### Calculated band gaps of crystals of four elements

For this report I calculated the band gaps of 10 crystals of four elements, using r2SCAN+D3(BJ) in VASP 6.6.1, and the results are gathered in the table below. The geometries come from an earlier relaxation with PBEsol. It should be said that the mean atomic mass is taken from the formula and is not an output of the calculations.

\begin{tabular}{lrr}
\hline
crystal & mean atomic mass (u) & band gap (eV) \\
\hline
Cs2AgBiCl6 (I4/mmm) & 79.54 & 2.06 \\
AlBSbN (Pmc2\_1) & 43.39 & 0.00 \\
AlGa3Sb4N8 (P3m1) & 52.20 & 0.00 \\
AlGa2PN2 (P3m1) & 37.57 & 0.00 \\
Cu2PbAsP (P4mm) & 88.04 & 0.00 \\
GaAgSO (Pmm2) & 56.41 & 0.00 \\
Na5LiBr2Cl4 (C2) & 35.29 & 5.48 \\
AlIn3Sb2As2 (Fmm2) & 95.60 & 0.29 \\
Cs2GePbBr6 (P4/mmm) & 102.51 & 0.84 \\
Cs2InAgCl6 (Fm-3m) & 70.12 & 1.44 \\
\hline
\end{tabular}

I could not find a clear connection between the band gap and the mean atomic mass in these results. The mean band gap is 2.99 eV for the 3 crystals that contain chlorine and 0.16 eV for all the others.